**Effective hole mass and minimum direct gap across crystals of space group P4/nmm**

For 12 crystals of space group P4/nmm, the effective hole mass and minimum direct gap below were calculated with PBEsol in FLEUR. No calculation enters the mean atomic mass, which follows from the formula.

```
crystal  hole mass (mₑ)  minimum direct gap (eV)  mean atomic mass (u)
CsLiSe             0.92                    2.406                    73
CsNaS              1.24                    2.655                    63
SrZnPF             0.42                    0.809                    51
SrClF              1.43                    5.724                    47
SrZnAsF            0.34                    0.693                    62
BaCuSeF            0.65                    1.333                    75
LaSF               1.11                    1.280                    63
BaCuSF             0.88                    1.487                    63
BaCuTeF            0.48                    0.848                    87
CaLiBi             0.16                    0.722                    85
CsLiTe             0.70                    2.288                    89
PbIF               0.89                    1.835                   118
```

The effective hole mass tends to be larger where the minimum direct gap is larger. One exception: CsLiTe has a larger minimum direct gap than LaSF (2.288 eV against 1.280 eV), while its effective hole mass is smaller (0.70 mₑ against 1.11 mₑ).

The largest effective hole mass belongs to SrClF, the smallest to CaLiBi. Averaged over the 3 crystals that contain sulfur, the effective hole mass is 1.08 mₑ. The remaining crystals average 0.67 mₑ. The effective hole mass decreases at every step of the series BaCuSF 0.88 mₑ, BaCuSeF 0.65 mₑ, BaCuTeF 0.48 mₑ, where one element moves down a group.